Effective hole mass and mean nearest-neighbour distance for a set of crystals of four elements

Below are the effective hole mass and mean nearest-neighbour distance of 12 crystals of four elements. All values come from calculations with PBEsol in VASP 6.6.1.

\begin{tabular}{lrr}
\hline
crystal & hole mass (mₑ) & mean nearest-neighbour distance (Å) \\
\hline
HfTiSn2O6 (P4/mmm) & 0.3 & 2.13 \\
Y2ScAl5N8 (P1) & 0.5 & 2.04 \\
Al3InHg2Se8 (C2) & 0.3 & 2.46 \\
Be2Cd3TeS4 (I-4m2) & 0.4 & 2.34 \\
ScTaGe2O6 (Amm2) & 0.8 & 1.92 \\
MgZnTeSe (Pmm2) & 0.3 & 2.55 \\
CsPbI2Br (P4/mmm) & 0.1 & 3.29 \\
La2GaInO6 (R-3) & 1.5 & 2.08 \\
KYTi2O6 (P4/mmm) & 1.4 & 2.07 \\
Ca6SbPN2 (P4/mmm) & 0.2 & 2.56 \\
Cs2Pb2Br3Cl3 (Pmmm) & 0.2 & 3.09 \\
ScTaSn2O6 (Pmm2) & 0.5 & 2.03 \\
\hline
\end{tabular}

- The largest mean nearest-neighbour distance belongs to CsPbI2Br, at 3.29 Å. The smallest mean nearest-neighbour distance belongs to ScTaGe2O6, at 1.92 Å.
- There is a general trend in the table. When the mean nearest-neighbour distance is larger, the effective hole mass is in most cases smaller.
- Compare La2GaInO6 with ScTaSn2O6: the mean nearest-neighbour distance is larger for La2GaInO6 (2.08 Å) than for ScTaSn2O6 (2.03 Å), while the effective hole mass of La2GaInO6 (1.5 mₑ) is larger than that of ScTaSn2O6 (0.5 mₑ). This is an exception to the tendency.